How crystals of space group Cc that contain selenium compare in volume per atom, lattice parameter c and density

The table below lists the volume per atom, lattice parameter c and density of 14 crystals of space group Cc that contain selenium, all calculated with r2SCAN in the unnamed code.

| crystal | volume per atom (Å³) | c (Å) | density (g/cm³) |
|---|---|---|---|
| Mg2CdSe3 | 27.088 | 7.36 | 4.1 |
| MgZnSeS | 22.726 | 6.89 | 3.7 |
| Cu2SiSe3 | 20.671 | 6.68 | 5.2 |
| InCuSeS | 22.821 | 6.96 | 5.3 |
| In2SeS2 | 27.475 | 7.48 | 4.5 |
| MgZn3Se4 | 23.621 | 7.77 | 4.7 |
| In2Se3 | 29.779 | 7.75 | 5.2 |
| Al2TeSeS | 27.320 | 7.20 | 3.6 |
| Ca2MgSe3 | 31.982 | 7.66 | 3.0 |
| Cu2GeSe3 | 21.547 | 6.83 | 5.6 |
| ZnCd3HgSe5 | 27.611 | 7.39 | 6.0 |
| GaCuSeS | 20.134 | 6.61 | 5.0 |
| Sb2TeSeS | 33.643 | 8.00 | 4.8 |
| MgCd2Se3 | 27.945 | 7.44 | 4.8 |

The volume per atom ranges from 20.134 Å³ for GaCuSeS up to 33.643 Å³ for Sb2TeSeS. Where the volume per atom is larger, the lattice parameter c tends to be larger too. With a volume per atom of 27.611 Å³, ZnCd3HgSe5 outranks MgZn3Se4 at 23.621 Å³. Its lattice parameter c, however, comes out smaller: 7.39 Å for ZnCd3HgSe5 against 7.77 Å for MgZn3Se4.